**Crystals that contain chromium, calculated Poisson's ratio, formation energy and Debye temperature**

The table lists the Poisson's ratio, formation energy and Debye temperature of 13 crystals that contain chromium, calculated with PBEsol in the unnamed plane-wave code.

```
crystal,structure,Poisson's ratio,formation energy (eV/atom),elastic Debye temperature (K)
Cr5W2,C2/m,0.300,0.101,477
V8Cr,I4/mmm,0.415,-0.019,340
Cr4AlGa,P4/nmm,0.281,-0.090,563
Cr2Pd3Pt5,Pm,0.291,-0.104,319
Cr2Al,I4/mmm,0.279,-0.118,601
CrB2,P6_3/mmc,0.175,-0.462,1138
Ti2CrPt,Heusler,0.333,-0.540,383
Nb2Cr2CN,P4mm,0.261,-0.637,690
Ta4CrRu3N4,I4mm,0.283,-0.712,509
ZrCrN2,P-3m1,0.241,-0.957,707
NaCrS2,R-3m,0.250,-0.960,437
CrSbO3,R3c,0.250,-1.558,448
Na3CrF6,P-31c,0.303,-2.753,348
```

The Poisson's ratio is highest for V8Cr (0.415) and lowest for CrB2 (0.175). Debye temperature and Poisson's ratio mostly run opposite: a higher Debye temperature usually means a lower Poisson's ratio. Counterexample: Cr4AlGa and NaCrS2. Debye temperature: 563 K and 437 K. Poisson's ratio: 0.281 and 0.250. So Cr4AlGa has the higher Debye temperature and yet the higher Poisson's ratio.